**Data for crystals of space group Pm that contain silicon: Poisson's ratio, transverse speed of sound and volume per atom**

Calculations with PET-OMat-S in UPET 0.3.1 were performed for 8 crystals of space group Pm that contain silicon, and the resulting Poisson's ratio, transverse speed of sound and volume per atom are collected in the table below.

| crystal | Poisson's ratio | transverse speed of sound (km/s) | volume per atom (Å³) |
|---|---|---|---|
| Si3Ge8C | 0.2264 | 3.25 | 20.521 |
| PdPt3Si2Ge2 | 0.3456 | 2.12 | 16.038 |
| ZrHfNbNiSi4 | 0.3133 | 2.99 | 15.732 |
| Zr3CoNi4Si4 | 0.3152 | 3.19 | 14.085 |
| Si4GeSn2C5 | 0.2096 | 4.57 | 13.834 |
| Ni4PdPt3Si8 | 0.3332 | 2.66 | 13.764 |
| Co2Ni2SiGe3 | 0.3294 | 2.74 | 13.062 |
| Co3Ni5Si3Ge | 0.3284 | 3.11 | 11.065 |

In this set, the Poisson's ratio is highest for PdPt3Si2Ge2 and lowest for Si4GeSn2C5, with values of 0.3456 and 0.2096. As a rule, the crystals with the higher Poisson's ratio are those with the lower transverse speed of sound. An exception is found in Zr3CoNi4Si4 and ZrHfNbNiSi4: Zr3CoNi4Si4 has the higher Poisson's ratio of the two (0.3152 against 0.3133), yet its transverse speed of sound is higher than that of ZrHfNbNiSi4 (3.19 km/s against 2.99 km/s). The mean Poisson's ratio is 0.3239 among the 5 crystals that contain nickel and 0.2605 among those that do not.